# Band gap and volume per atom for crystals of space group C2

15 crystals of space group C2, band gap and volume per atom. All values calculated with HISS in the unnamed plane-wave code.

```
crystal       band gap (eV)  volume per atom (Å³)
Li2Al2SeS3             4.75                 20.36
Al2Ag2SeS3             3.51                 22.00
Al2Cu2SeS3             3.48                 19.28
Ga2Cu2Se3S             2.18                 20.99
Ga2CuAgTe2S2           1.88                 24.19
Ga2Ag2TeSe3            1.83                 26.10
In2Ag2TeSe3            1.39                 29.25
Al2GaInB2Sb6           0.63                 25.63
TiNbSi3Ge              0.00                 14.38
Cu3Au2Sn               0.00                 15.51
HfTiSi3Ge              0.00                 15.21
TiTaSi3Ge              0.00                 14.36
Cu4AuSn                0.00                 14.49
ZrTiSi3Ge              0.00                 15.43
Hf6Ta2Si2GeC           0.00                 17.00
```

Mean band gap: 3.16 eV for the 5 crystals that contain sulfur, 0.39 eV for the rest. Band gap and volume per atom tend to rise together: where band gap is larger, volume per atom is mostly larger. Against the tendency: band gap 4.75 eV for Li2Al2SeS3 and 1.39 eV for In2Ag2TeSe3, volume per atom 20.36 Å³ and 29.25 Å³. The volume per atom of Li2Al2SeS3 is thus smaller despite its larger band gap.